This table covers 10 crystals that contain platinum. The formation energy, Fermi velocity, volume per atom and density shown for each were calculated with PBE, with CP2K as the code.

| crystal | formation energy (eV/atom) | mean Fermi velocity (×10⁵ m/s) | volume per atom (Å³) | density (g/cm³) |
|---|---|---|---|---|
| PtMoGe (I4mm) | -0.04 | 4.2 | 15.96 | 12.611 |
| TaPtSi (half-Heusler) | -0.33 | 2.5 | 18.01 | 12.420 |
| Fe2PdPt (C2/m) | -0.09 | 3.4 | 14.15 | 12.119 |
| ScTaZnPt (P4mm) | -0.45 | 3.7 | 17.37 | 11.627 |
| MgPt (CsCl type) | -0.74 | 6.7 | 16.09 | 11.320 |
| PtGe (zinc blende) | -0.16 | 9.1 | 22.44 | 9.905 |
| NiPtSi2 (P4mm) | -0.45 | 5.7 | 13.40 | 9.605 |
| PtTe2 (CdI2 type) | -0.43 | 4.8 | 27.03 | 9.220 |
| VPtSi (half-Heusler) | -0.48 | 1.6 | 16.49 | 9.203 |
| Li2Pt (P6/mmm) | -0.53 | 8.0 | 13.59 | 8.510 |

For the density, the range runs from 8.510 g/cm³ for Li2Pt up to 12.611 g/cm³ for PtMoGe. There is a tendency for a higher formation energy to come with a higher density, with some exceptions. For PtTe2 against MgPt it works the other way: the higher formation energy belongs to PtTe2 (-0.43 eV/atom against -0.74 eV/atom), but the density of PtTe2 is lower (9.220 g/cm³ against 11.320 g/cm³). The same happens with PtGe and ScTaZnPt. The formation energy of PtGe, at -0.16 eV/atom, is higher than the -0.45 eV/atom of ScTaZnPt, but the density of PtGe is lower, at 9.905 g/cm³ against 11.627 g/cm³.

As is usual for PBE, volumes run slightly large and densities slightly small compared with measurements.